# Results for crystals of space group P4/mmm: formation energy, bulk modulus and c-axis Drude plasma energy

Below you find the formation energy, bulk modulus and c-axis Drude plasma energy for 7 crystals of space group P4/mmm. The numbers are calculated values. We used PBEsol in VASP.

```
crystal	formation energy (eV/atom)	bulk modulus (GPa)	c-axis Drude plasma energy (eV)
CuAu	-0.07	171.29	8.392
InCuAu2	-0.10	138.37	8.672
InNi2Au	-0.14	169.89	4.217
FeNiPt2	-0.19	244.51	5.784
AlCo2Ir	-0.22	242.56	3.987
Sc3AlCu2	-0.34	91.00	3.129
Al2RhIr	-1.02	230.17	4.612
```

Compare the c-axis Drude plasma energy with the formation energy. On the whole, a higher c-axis Drude plasma energy comes with a higher formation energy. Take Al2RhIr and AlCo2Ir. The c-axis Drude plasma energy of Al2RhIr is higher, 4.612 eV against 3.987 eV. But its formation energy is lower, -1.02 eV/atom against -0.22 eV/atom.